The mean nearest-neighbour distance, transverse speed of sound, Young's modulus and bulk modulus of some crystals of three elements

The table gives calculated values for 14 crystals of three elements. It shows the mean nearest-neighbour distance, transverse speed of sound, Young's modulus and bulk modulus. We used PET-OMAD-S in UPET 0.3.1 for all of them.

| crystal | structure | mean nearest-neighbour distance (Å) | transverse speed of sound (km/s) | Young's modulus (GPa) | bulk modulus (GPa) |
|---|---|---|---|---|---|
| Mg2HfB6 | R-3m | 2.010 | 5.3 | 364.7 | 183.52 |
| Ta2MoB6 | R-3m | 1.975 | 4.0 | 433.7 | 269.44 |
| Sc2GeS4 | Cmme | 2.552 | 3.6 | 111.5 | 70.50 |
| Hf3CN2 | P2_1/m | 2.245 | 3.5 | 409.2 | 251.60 |
| Ti3Ru2Os | P-3m1 | 2.637 | 3.2 | 278.4 | 215.35 |
| WMoC | I-4m2 | 2.065 | 3.2 | 353.3 | 285.63 |
| BaCaSi4 | P2/m | 2.615 | 3.1 | 86.3 | 57.52 |
| TaNbN | Cm | 2.139 | 3.1 | 298.5 | 248.43 |
| CdGeO3 | R-3 | 1.955 | 2.8 | 143.1 | 163.31 |
| Li3BiO4 | Pmn2_1 | 1.964 | 2.3 | 72.1 | 58.21 |
| BaZrSe3 | Pnma | 2.763 | 2.1 | 65.7 | 46.49 |
| CdGeAs2 | Aem2 | 2.464 | 2.1 | 62.0 | 56.64 |
| Y3AgIr2 | P-3m1 | 2.949 | 2.0 | 105.8 | 111.98 |
| Cd3HgSe4 | P-43m | 2.637 | 1.5 | 40.7 | 51.22 |

There is a trend in the table. Crystals with a higher Young's modulus tend to have a higher transverse speed of sound. An exception is TaNbN. Its Young's modulus is higher than that of Sc2GeS4, at 298.5 GPa against 111.5 GPa. Its transverse speed of sound is lower, though, at 3.1 km/s against 3.6 km/s. We split the table into two groups. The 3 crystals that contain cadmium have a mean transverse speed of sound of 2.1 km/s. The others average 3.2 km/s.